Calculated band gap, ionisation energy and electron affinity of films with (100) faces

Each row gives one of 7 films with (100) faces. The columns hold the band gap, ionisation energy and electron affinity, as calculated with vdW-DF-cx in SIESTA. All calculations start from structures that had been relaxed with r2SCAN.

```
crystal,crystal structure,film,band gap (eV),ionisation energy (eV),electron affinity (eV)
B3P2N(100),Imm2,7.5 Å,0.896,5.659,4.764
Al5AsP4(100),Imm2,7.8 Å,1.396,5.532,4.136
BaLi2GeS4(100),I-42m,16.7 Å,2.178,5.969,3.791
NaLuSeS(100),I4_1md,11.2 Å,2.179,5.050,2.871
ZnCd2SeS2(100),I-4m2,4.1 Å,2.246,5.761,3.515
WO3(100),P4/ncc,5.2 Å,2.793,8.072,5.278
BaH2(100),Pnma,13.3 Å,2.856,4.466,1.610
```

In this table, the electron affinity tends to be larger where the ionisation energy is higher. Compare BaLi2GeS4(100) with B3P2N(100). The ionisation energy of BaLi2GeS4(100) is higher, at 5.969 eV versus 5.659 eV. Its electron affinity, at 3.791 eV versus 4.764 eV, is smaller all the same. ZnCd2SeS2(100) too goes against the tendency when set beside Al5AsP4(100). It has the higher ionisation energy of the two, 5.761 eV compared with 5.532 eV for Al5AsP4(100). Its electron affinity, 3.515 eV, is smaller than the 4.136 eV found for Al5AsP4(100). The highest ionisation energy here is 8.072 eV, for WO3(100). The lowest is 4.466 eV, for BaH2(100).